The table lists elastic constant C11 and formation energy for 6 crystals that contain hydrogen, calculated at the rVV10 level with the unnamed plane-wave code. Mean atomic masses are taken from the formulas rather than computed.

| crystal | mean atomic mass (u) | C11 (GPa) | formation energy (eV/atom) |
|---|---|---|---|
| CaAlSiH (P3m1) | 24.04 | 145 | −0.42 |
| SrAlSiH (P3m1) | 35.92 | 139 | −0.47 |
| BaAlSiH (P3m1) | 48.35 | 123 | −0.49 |
| CuH12C4N20F2 (P4nc) | 11.33 | 68 | −0.11 |
| CuH12C4N20Cl2 (P4nc) | 12.17 | 35 | −0.03 |
| Au5HCl4 (I4/mmm) | 112.77 | 21 | −0.04 |

Crystals with a higher elastic constant C11 mostly have a lower formation energy. Compared with BaAlSiH, CaAlSiH has a higher elastic constant C11, 145 GPa against 123 GPa, but a higher formation energy, −0.42 eV/atom against −0.49 eV/atom. A mean elastic constant C11 of 136 GPa holds for the 3 crystals that contain silicon, compared with 41 GPa for the others.